For 10 crystals of space group P-4m2, we calculated the minimum optical phonon frequency, effective electron mass and effective hole mass with r2SCAN in GPAW 26.7.0, and the results are collected in the table below. From the formula alone, the mean atomic mass is fixed, so it is not a computed result.

| crystal | min. optical phonon at Γ (cm⁻¹) | mean atomic mass (u) | electron mass (mₑ) | hole mass (mₑ) |
|---|---|---|---|---|
| AlGaIn2Sb4 | 41 | 101.67 | 0.04 | 0.08 |
| ZnHgSe2 | 31 | 105.98 | 0.05 | 0.11 |
| AlInAs2 | 76 | 72.91 | 0.09 | 0.17 |
| AlInSbP | 49 | 73.63 | 0.10 | 0.17 |
| MgZn3Se4 | 56 | 67.04 | 0.15 | 0.36 |
| CdZnS2 | 71 | 60.48 | 0.17 | 0.38 |
| LiInSe2 | 62 | 69.93 | 0.19 | 0.49 |
| YGaP2 | 72 | 55.14 | 0.39 | 0.71 |
| AlBP2 | 204 | 24.93 | 0.46 | 0.32 |
| ScAlAs2 | 79 | 55.45 | 0.48 | 0.91 |

With few exceptions, the minimum optical phonon frequency is lower where the mean atomic mass is higher. For AlInAs2 and MgZn3Se4, the trend does not hold: the mean atomic mass is 72.91 u for AlInAs2 and 67.04 u for MgZn3Se4, whereas the minimum optical phonon frequency is 76 cm⁻¹ and 56 cm⁻¹, respectively, so the minimum optical phonon frequency of AlInAs2 is higher. At 204 cm⁻¹, the minimum optical phonon frequency of AlBP2 is the highest in the table. That of ZnHgSe2, 31 cm⁻¹, is the lowest.